# Summary of defect formation energy and maximum gap near the Fermi level in point defects in crystals that contain gallium

r2SCAN calculations in VASP give the defect formation energy and maximum gap near the Fermi level shown below for 15 point defects in crystals that contain gallium.

```
crystal	crystal structure	defect	defect formation energy (eV)	max. gap near the Fermi level (eV)
Li3Al2GaO6	C2/m	Li vacancy (site 1 of 2), cell of 47 atoms	5.436	6.1
Al2GaN3	Cmc2_1	Ga-on-Al antisite (site 2 of 2), cell of 48 atoms	2.054	3.9
Al3GaO6	Cm	O vacancy (site 5 of 6), cell of 39 atoms	7.157	3.1
InGaZnO4	Imma	In-on-Ga antisite, cell of 28 atoms	0.950	2.3
Al3Ga5As8	Cm	Li interstitial, cell of 33 atoms	0.377	1.3
Ga2InP3	I-4m2	In vacancy, cell of 29 atoms	4.184	1.2
Ga2Te5	I4/m	Ga vacancy, cell of 27 atoms	2.204	1.2
AlGa4In3N8	Pm	In interstitial, cell of 33 atoms	6.745	1.1
RbGaSbH	P3m1	Ne interstitial, cell of 37 atoms	0.615	1.0
Zn3Ga2Se6	R3	Zn vacancy, cell of 43 atoms	2.972	1.0
Ga2Ag2Te3S	C2	Ga vacancy, cell of 31 atoms	2.939	0.9
Al3Ga2Sb5	R3m	Ga-on-Al antisite (site 1 of 3), cell of 30 atoms	0.063	0.8
Sc3GaN4	P4/mmm	Ga vacancy, cell of 31 atoms	4.981	0.7
ZnGaAgSe3	Cm	Zn-on-Ga antisite, cell of 36 atoms	0.340	0.7
Sc3AlGaN5	Cm	N vacancy (next to 1 Al and 5 Sc), cell of 29 atoms	4.388	0.4
```

Of all entries, the Li vacancy in Li3Al2GaO6 has the largest maximum gap near the Fermi level, at 6.1 eV, and the N vacancy in Sc3AlGaN5 the smallest, at 0.4 eV. In this set, the defect formation energy does not follow the maximum gap near the Fermi level in any clear way. Averaged over the 3 crystals that contain oxygen, the maximum gap near the Fermi level is 3.8 eV. For the rest it is 1.2 eV. Defect energies are for neutral defects, with atoms exchanged with the pure elements.